Net spin moment per atom and Fermi velocity for a set of crystals of two elements

The table below lists the net spin moment per atom and Fermi velocity of 16 crystals of two elements, which we calculate with revTPSS in VASP. For the structures, we rely on a prior relaxation with PBE. The mean atomic mass in the table is not a result of the calculations but follows from the formula.

```
crystal,net moment per atom (μB),mean Fermi velocity (×10⁵ m/s),mean atomic mass (u)
FeO (rock salt),2.001,3.1,35.92
MnFe2 (CdI2 type),1.783,3.1,55.54
FeNi (WC type),1.659,3.4,57.27
FeNi (R-3m),1.666,3.5,57.27
Mn3Ge (Cu3Au type),1.451,1.8,59.36
NiCu (C2/m),0.125,2.5,61.12
MnZn3 (P-6m2),0.677,4.0,62.77
CrSe (wurtzite),2.000,2.9,65.48
FeSe (NiAs type),1.230,3.2,67.41
CoPd (R-3m),1.092,3.5,82.68
CuRh (Pmma),0.419,2.9,83.23
TbN (rock salt),3.037,1.4,86.47
TmN (rock salt),0.979,0.5,91.47
FeTe (NiAs type),1.019,2.9,91.72
TbBi (rock salt),2.977,1.2,183.95
ErBi (rock salt),1.349,0.4,188.12
```

The table shows no clear relation between the net spin moment per atom and the mean atomic mass. The net spin moment per atom ranges from 0.125 μB for NiCu to 3.037 μB for TbN.